# Point defects in crystals that contain gallium: change in volume per atom, distance to the site's neighbours and maximum gap near the Fermi level

For 11 point defects in crystals that contain gallium, the table gives the change in volume per atom, distance to the site's neighbours and maximum gap near the Fermi level obtained from PBEsol calculations in VASP 6.6.1.

| crystal | crystal structure | defect | change in volume (%) | mean distance to neighbours (Å) | max. gap near the Fermi level (eV) |
|---|---|---|---|---|---|
| Li2AlGaO4 | C2/m | Si-doped, cell of 32 atoms | 1.1 | 1.825 | 4.47 |
| Sc2AlGaO6 | R3 | Ti-doped, cell of 40 atoms | -0.3 | 2.063 | 3.85 |
| LiGaS2 | P-3m1 | Br-doped, cell of 36 atoms | 1.9 | 2.732 | 1.40 |
| Al2Ga3InP6 | Pmm2 | Cd-doped, cell of 24 atoms | 1.5 | 2.508 | 1.11 |
| Ga4As3P | P-43m | S-doped, cell of 32 atoms | 1.1 | 2.471 | 0.54 |
| Al3Ga2InN6 | P3m1 | 16.7% Si | -0.4 | 1.785 | 0.54 |
| Ga3InP4 | R3m | Si-doped, +3% biaxial strain in the (0001) plane, cell of 32 atoms | -0.9 | 2.336 | 0.47 |
| Y2AlGaN4 | P2/m | Ti-doped, cell of 32 atoms | -0.4 | 2.152 | 0.37 |
| Al3GaBiSb3 | Pmm2 | Sn-doped, cell of 32 atoms | 2.3 | 2.857 | 0.31 |
| GaInAsP | Cm | 16.7% Se | 1.4 | 2.670 | 0.25 |
| AgGaS2 | I-42d | Ge-doped, cell of 32 atoms | 0.9 | 2.485 | 0.22 |

Taken over the whole table, a larger distance to the site's neighbours is mostly found together with a larger change in volume per atom. The tendency does not hold for Si-doped Li2AlGaO4 and Si-doped Ga3InP4. Of the two, Si-doped Li2AlGaO4 has the larger change in volume per atom (1.1 % against -0.9 %), while its distance to the site's neighbours is smaller: 1.825 Å against 2.336 Å. Among these crystals, Sn-doped Al3GaBiSb3 has the largest distance to the site's neighbours, at 2.857 Å, while Al3Ga2InN6 with 16.7% Si has the smallest, at 1.785 Å.